For this comparison I took 8 films with (11-20) faces and calculated their density of states near the Fermi level and work function with rev-vdW-DF2, using VASP 6.6.1. The geometries were relaxed beforehand, using PBEsol.

```
crystal            crystal structure                    film  DOS within 0.2 eV of the Fermi level (states/eV per atom)  work function (eV)
CoNiSi4(11-20)                  R-3m                   9.4 Å                                                       0.39               5.158
Co2NiSi6(11-20)                P-3m1                   5.7 Å                                                       0.53               5.032
MoP(11-20)                   WC type                   6.4 Å                                                       0.75               4.801
Zr3Hf2B10(11-20)                   –  8 Å, Hf at the surface                                                       0.46               4.560
ThHg2(11-20)                       –  7 Å, Hg at the surface                                                       1.00               4.318
NbN(11-20)                   WC type                   4.4 Å                                                       0.94               4.076
Li2Mg4CoAu(11-20)               R-3m                  11.3 Å                                                       0.56               3.993
Y(11-20)                         hcp                   5.4 Å                                                       2.10               3.075
```

- The density of states near the Fermi level and the work function largely move against each other: the higher the one, the smaller the other, as a rule.
- The tendency does not hold for ThHg2(11-20) compared with Li2Mg4CoAu(11-20). Although the density of states near the Fermi level of ThHg2(11-20) is higher (1.00 states/eV per atom against 0.56 states/eV per atom), its work function, 4.318 eV, is larger than the 3.993 eV of Li2Mg4CoAu(11-20).
- The densities of states near the Fermi level range from 0.39 states/eV per atom for CoNiSi4(11-20) up to 2.10 states/eV per atom for Y(11-20).